Table of density of states near the Fermi level and change in volume per atom for point defects in crystals that contain tantalum

For 10 point defects in crystals that contain tantalum, the density of states near the Fermi level and change in volume per atom were computed with r2SCAN using VASP 6.6.1, and the results are collected in the following table.

<table>
<tr><th>crystal</th><th>crystal structure</th><th>defect</th><th>DOS within 0.4 eV of the Fermi level (states/eV per atom)</th><th>change in volume (%)</th></tr>
<tr><td>Hf2Ta3C5</td><td>R-3m</td><td>6.67% O</td><td>0.233</td><td>0.3</td></tr>
<tr><td>TaN</td><td>WC type</td><td>25% Nb</td><td>0.053</td><td>0.1</td></tr>
<tr><td>TaSi2</td><td>P6_222</td><td>11.1% Hf</td><td>0.270</td><td>1.0</td></tr>
<tr><td>Ta2CN</td><td>P3m1</td><td>25% O, −3% biaxial strain in the (0001) plane</td><td>0.422</td><td>0.8</td></tr>
<tr><td>TaNb2CN2</td><td>P3m1</td><td>B-doped, cell of 24 atoms</td><td>0.429</td><td>0.9</td></tr>
<tr><td>Ta3VW2N6</td><td>Pmm2</td><td>8.33% O</td><td>0.395</td><td>0.4</td></tr>
<tr><td>TaW</td><td>Cmmm</td><td>12.5% Mo</td><td>0.694</td><td>-0.2</td></tr>
<tr><td>Hf4TaC5</td><td>I4/m</td><td>5% Cl</td><td>0.170</td><td>2.3</td></tr>
<tr><td>Ta6NbC7</td><td>Immm</td><td>16.7% Hf</td><td>0.293</td><td>1.4</td></tr>
<tr><td>HfTaC2</td><td>R-3m</td><td>14.3% W</td><td>0.268</td><td>-0.6</td></tr>
</table>

When the density of states near the Fermi level is compared with the change in volume per atom across the table, no systematic trend emerges.